Point defects in crystals that contain tin: maximum shift of a host atom, outward shift of the neighbours and density of states near the Fermi level

The table below lists the maximum shift of a host atom, outward shift of the neighbours and density of states near the Fermi level of 8 point defects in crystals that contain tin, all calculated with PBE in VASP 6.6.1.

| crystal | crystal structure | defect | max. shift of a host atom (Å) | mean outward shift of neighbours (Å) | DOS within 0.4 eV of the Fermi level (states/eV per atom) |
|---|---|---|---|---|---|
| Si3Ge5Sn2 | R3m | Si vacancy (next to 4 Ge), cell of 29 atoms | 0.5 | -0.27 | 0.24 |
| Si3Ge2Sn2C3 | P3m1 | C-on-Si antisite (site 3 of 3), cell of 30 atoms | 0.3 | -0.32 | 0.10 |
| AuSn | NiAs type | Au vacancy, cell of 31 atoms | 0.2 | -0.11 | 0.37 |
| AgSnSe2 | R-3m | Se vacancy, cell of 27 atoms | 0.1 | 0.09 | 0.32 |
| Si2GeSnC2 | P3m1 | C vacancy (next to 1 Si), cell of 23 atoms | 0.1 | -0.09 | 0.25 |
| CdPt2Sn | P-6m2 | Sn-on-Cd antisite, cell of 32 atoms | 0.1 | -0.06 | 0.36 |
| SiGeSn2 | P3m1 | Ge-on-Si antisite, cell of 36 atoms | 0.1 | 0.06 | 0.26 |
| Hf2SnC | P6_3/mmc | C vacancy, cell of 31 atoms | 0.1 | 0.06 | 0.43 |

When we compare the maximum shift of a host atom with the outward shift of the neighbours, we see that a larger maximum shift of a host atom usually comes with a smaller outward shift of the neighbours. The Si vacancy in Si3Ge5Sn2 and the C-on-Si antisite in Si3Ge2Sn2C3 depart from this pattern. The maximum shift of a host atom is larger for the Si vacancy in Si3Ge5Sn2 (0.5 Å) than for the C-on-Si antisite in Si3Ge2Sn2C3 (0.3 Å), yet the outward shift of the neighbours of the Si vacancy in Si3Ge5Sn2, at -0.27 Å, is larger than the -0.32 Å found for the C-on-Si antisite in Si3Ge2Sn2C3. Looking at the outward shift of the neighbours, the two ends are the Se vacancy in AgSnSe2 (0.09 Å) and the C-on-Si antisite in Si3Ge2Sn2C3 (-0.32 Å). On average, the outward shift of the neighbours is -0.15 Å for the 4 crystals that contain germanium and -0.01 Å for the rest.